# A table of density of states near the Fermi level and formation energy for crystals of space group P-6m2 that contain nitrogen

Calculations with PBEsol in GPAW provide the density of states near the Fermi level and formation energy of the 8 crystals of space group P-6m2 that contain nitrogen gathered in the table below.

\begin{tabular}{lrr}
\hline
crystal & DOS within 0.2 eV of the Fermi level (states/eV per atom) & formation energy (eV/atom) \\
\hline
RuWCN & 0.649 & 0.2491 \\
ZrNb3N4 & 0.214 & -1.4812 \\
NbW2CN2 & 0.293 & -0.7111 \\
Ta2VRu2N5 & 0.637 & -0.4559 \\
Zr2W3N5 & 0.299 & -0.9214 \\
Ni2BrN & 1.032 & 0.4327 \\
NbRuBr2N2 & 0.617 & 0.0254 \\
ZrRuN2 & 0.683 & -0.3380 \\
\hline
\end{tabular}

The highest density of states near the Fermi level in the table belongs to Ni2BrN and the lowest to ZrNb3N4, the two values being 1.032 states/eV per atom and 0.214 states/eV per atom. The formation energy and the density of states near the Fermi level tend to go together: where the formation energy is higher, the density of states near the Fermi level is mostly higher as well. The tendency does not hold everywhere. Compared with ZrRuN2, RuWCN has the higher formation energy (0.2491 eV/atom against -0.3380 eV/atom) but a density of states near the Fermi level that is lower, 0.649 states/eV per atom against 0.683 states/eV per atom. Averaged over the 3 crystals that contain niobium, the density of states near the Fermi level comes to 0.375 states/eV per atom, compared with 0.660 states/eV per atom for the remainder.